The following table contains the net spin moment per atom and lattice parameter a of 6 crystals of the CsCl type that contain silver. These values were obtained by calculation with PBEsol, run in VASP.

```
crystal,net moment per atom (μB),a (Å)
GdAg,3.60,3.61
TiAg,0.50,3.23
MnAg,2.03,3.16
FeAg,1.40,3.06
CoAg,0.80,3.01
NiAg,0.09,3.00
```

The lattice parameter a ranged from 3.00 Å for NiAg to 3.61 Å for GdAg. The lattice parameter a and the net spin moment per atom generally rose together: a larger lattice parameter a mostly went with a larger net spin moment per atom. Compared with FeAg, TiAg had a larger lattice parameter a, 3.23 Å against 3.06 Å, and yet a smaller net spin moment per atom, 0.50 μB against 1.40 μB, contrary to the tendency.